## Table of density and lattice parameter a for crystals of the CsCl type

I calculated the density and lattice parameter a of 10 crystals of the CsCl type with r2SCAN+D3(BJ), using VASP 6.6.1, and put the results in the table below. The mean atomic mass in the table is taken from the formula and is not a calculation result.

| crystal | density (g/cm³) | a (Å) | mean atomic mass (u) |
|---|---|---|---|
| TiO | 5.9 | 2.62 | 32 |
| PdGe | 9.7 | 3.13 | 90 |
| ZnAu | 14.2 | 3.13 | 131 |
| TiAl | 4.0 | 3.16 | 37 |
| MnAs | 6.6 | 3.19 | 65 |
| InSe | 7.1 | 3.57 | 97 |
| PbS | 8.4 | 3.62 | 120 |
| NaCr | 2.6 | 3.64 | 37 |
| GdCd | 8.6 | 3.73 | 135 |
| BaNa | 2.5 | 4.72 | 80 |

In general, the mean atomic mass and the density go up together here. Where the mean atomic mass is higher, the density tends to be higher too. One case that doesn't fit is BaNa compared with TiO. The mean atomic mass of BaNa is 80 u and that of TiO is 32 u, but the density of BaNa (2.5 g/cm³) is lower than the 5.9 g/cm³ of TiO. The density of BaNa is lower than that of TiO despite its heavier atoms, simply because the volume per atom of BaNa is 52.7 Å³, against 8.9 Å³ for TiO. The density ranges from 2.5 g/cm³ for BaNa up to 14.2 g/cm³ for ZnAu.